The table lists the distance to the site's neighbours and change in volume per atom of 10 bismuth-doped crystals, all calculated with MACE-MPA-0 in MACE 0.3.16.

| crystal | crystal structure | defect | mean distance to neighbours (Å) | change in volume (%) |
|---|---|---|---|---|
| ZnSiN2 | Pna2_1 | Bi-doped, cell of 32 atoms | 2.18 | 5.24 |
| TiSiC2 | P3m1 | Bi-doped, cell of 36 atoms | 2.25 | 1.96 |
| TiO2 | P4_2/mnm | Bi-doped, cell of 24 atoms | 2.28 | 11.91 |
| TiMn2SnO6 | R3 | Bi-doped, cell of 40 atoms | 2.33 | 2.59 |
| BeS | zinc blende | Bi-doped, cell of 54 atoms | 2.37 | 1.17 |
| Zn2TeS | R3m | Bi-doped, cell of 28 atoms | 2.64 | -0.05 |
| V6SnSb | Pm-3 | Bi-doped, cell of 32 atoms | 2.82 | 0.61 |
| MgZnCdTe3 | P3m1 | Bi-doped, cell of 36 atoms | 2.87 | 0.45 |
| CdCuAgSiSe4 | I-4 | Bi-doped, cell of 32 atoms | 2.89 | 1.55 |
| InCdSbTe | R3m | Bi-doped, cell of 28 atoms | 2.92 | 0.56 |

The distance to the site's neighbours ranges from 2.18 Å for Bi-doped ZnSiN2 to 2.92 Å for Bi-doped InCdSbTe. Taken over the whole table, a smaller change in volume per atom is mostly found together with a larger distance to the site's neighbours. With a distance to the site's neighbours of 2.89 Å, Bi-doped CdCuAgSiSe4 exceeds Bi-doped Zn2TeS (2.64 Å) in this respect, yet the change in volume per atom of Bi-doped CdCuAgSiSe4, 1.55 %, is larger than that of Bi-doped Zn2TeS, -0.05 %. The 3 crystals that contain cadmium have a mean distance to the site's neighbours of 2.89 Å, the others one of 2.41 Å.